The defect formation energy and gap between filled and empty levels of point defects in crystals that contain zirconium

The table below lists the calculated defect formation energy and gap between filled and empty levels of 13 point defects in crystals that contain zirconium. All values were obtained with r2SCAN in VASP.

| crystal | crystal structure | defect | defect formation energy (eV) | gap between filled and empty levels (eV) |
|---|---|---|---|---|
| ZrPtSn2Se4S4 | – | Sn-on-Se antisite (next to 2 Sn and 1 Zr), sheet, cell of 36 atoms | 2.45 | 0.00 |
| SrZrTeO6 | P312 | Li interstitial, cell of 28 atoms | -1.30 | 0.00 |
| Zr3HfSi4S4 | I4mm | Si interstitial, cell of 25 atoms | 5.21 | 0.00 |
| ScZrTaO6 | P4_2nm | Zr-on-Ta antisite, cell of 36 atoms | 1.29 | 0.00 |
| Zr4Ru2N | Fd-3m | Ru interstitial, cell of 29 atoms | 4.84 | 0.00 |
| ZrHf2GeO8 | I-42m | F interstitial, cell of 25 atoms | 0.95 | 0.02 |
| Ba2ZrTe2S2 | I4/mmm | He interstitial, cell of 36 atoms | 0.58 | 0.29 |
| ZrHf2N4 | Cmcm | Hf-on-Zr antisite, cell of 42 atoms | -0.07 | 0.29 |
| Mg4ZrHfO8 | C2/m | Hf-on-Mg antisite (4-fold site), cell of 28 atoms | 2.21 | 0.31 |
| ZrTiPb2O6 | Pmm2 | O vacancy (next to 2 Zr), cell of 29 atoms | 5.63 | 0.93 |
| Zr4BrN4Cl3 | – | Br-on-Cl antisite (site 2 of 2), sheet, cell of 36 atoms | 0.40 | 2.24 |
| ZrHfGe2O8 | I-4 | O vacancy (site 2 of 2), cell of 23 atoms | 4.39 | 3.13 |
| ZrHfTi2O8 | P2 | Zr-on-Ti antisite (site 2 of 2), cell of 24 atoms | -1.21 | 3.47 |

Within this set, gap between filled and empty levels and defect formation energy vary without an evident link.

The defects considered here are neutral, and their energies refer to atoms exchanged with the pure elements.